**Values of maximum zone-centre phonon frequency without LO shift and elastic constant C13 in crystals that contain mercury**

For 14 crystals that contain mercury, the maximum zone-centre phonon frequency without LO shift and elastic constant C13 were calculated with r2SCAN in the unnamed plane-wave code and are given below.

| crystal | max. phonon at Γ, no LO shift (cm⁻¹) | C13 (GPa) |
|---|---|---|
| MgZnHgO3 (P3m1) | 598 | 85 |
| CdHg4S5 (I-4m2) | 273 | 54 |
| MgHg4S5 (I-4m2) | 344 | 53 |
| Hg5Se2S3 (I-4m2) | 257 | 50 |
| Be2CdHgS4 (P3m1) | 642 | 47 |
| Zn2CdHgS4 (P3m1) | 336 | 46 |
| Hg3TeSeS (P3m1) | 260 | 33 |
| Hg2TeSe (R3m) | 159 | 31 |
| CdHgTeSe (P3m1) | 172 | 30 |
| HgPbTeSe (P3m1) | 150 | 29 |
| MgZnHgTe3 (P3m1) | 261 | 27 |
| Zn2HgTe3 (P6_3mc) | 195 | 27 |
| NaHg2 (P6/mmm) | 122 | 13 |
| HgTe (P3_221) | 177 | 9 |

Of all entries, the elastic constant C13 is highest for MgZnHgO3, at 85 GPa, and lowest for HgTe, at 9 GPa. Where the maximum zone-centre phonon frequency without LO shift is higher, the elastic constant C13 is usually higher too. MgZnHgTe3 and Hg2TeSe do not follow this: MgZnHgTe3 has the higher maximum zone-centre phonon frequency without LO shift (261 cm⁻¹ against 159 cm⁻¹), but its elastic constant C13 is lower (27 GPa against 31 GPa). Likewise, Be2CdHgS4 has a higher maximum zone-centre phonon frequency without LO shift than CdHg4S5 (642 cm⁻¹ vs. 273 cm⁻¹) but the lower elastic constant C13 of the two (47 GPa vs. 54 GPa). Averaged over the 7 crystals that contain tellurium, the elastic constant C13 is 27 GPa, against 50 GPa for the rest.